The table lists the Fermi velocity, density of states near the Fermi level and maximum atomic spin moment of 14 crystals of three elements, calculated with PBE in FLEUR MaX-R8.1.

| crystal | mean Fermi velocity (×10⁵ m/s) | DOS within 0.2 eV of the Fermi level (states/eV per atom) | max. spin moment of an atom (μB) |
|---|---|---|---|
| Ba2NdIn (Heusler) | 0.67 | 5.2 | 3.71 |
| CoRu2Sn (Heusler) | 2.06 | 1.6 | 1.98 |
| Cr2CoPb (Heusler) | 2.14 | 1.0 | 2.82 |
| FeNi2Pt (Pmmm) | 2.64 | 1.0 | 2.95 |
| FeNiN (P4/mmm) | 2.66 | 0.7 | 2.27 |
| AlCo2Ir (P4/mmm) | 2.83 | 0.9 | 1.13 |
| CoNi2Pd (P4/mmm) | 2.92 | 1.2 | 1.87 |
| CoNiCu (I4mm) | 3.10 | 0.9 | 1.72 |
| Fe2NiCu (P3m1) | 3.18 | 0.8 | 2.56 |
| CoCuPt (I4mm) | 3.31 | 0.9 | 1.87 |
| Ti2MnFe (P4/mmm) | 3.90 | 0.6 | 0.75 |
| MnNi2Si (Heusler) | 3.94 | 0.7 | 3.23 |
| MnAl2Ni (P4/mmm) | 4.37 | 0.5 | 2.22 |
| MnAuSb (half-Heusler) | 4.50 | 0.5 | 4.16 |

The calculations placed MnAuSb at the top of the range in maximum atomic spin moment, with 4.16 μB, and Ti2MnFe at the bottom, with 0.75 μB. The values gave no indication of a clear link between the maximum atomic spin moment and the Fermi velocity. Averaged over the 6 crystals that contain cobalt, the maximum atomic spin moment was 1.90 μB. The remaining crystals averaged 2.73 μB.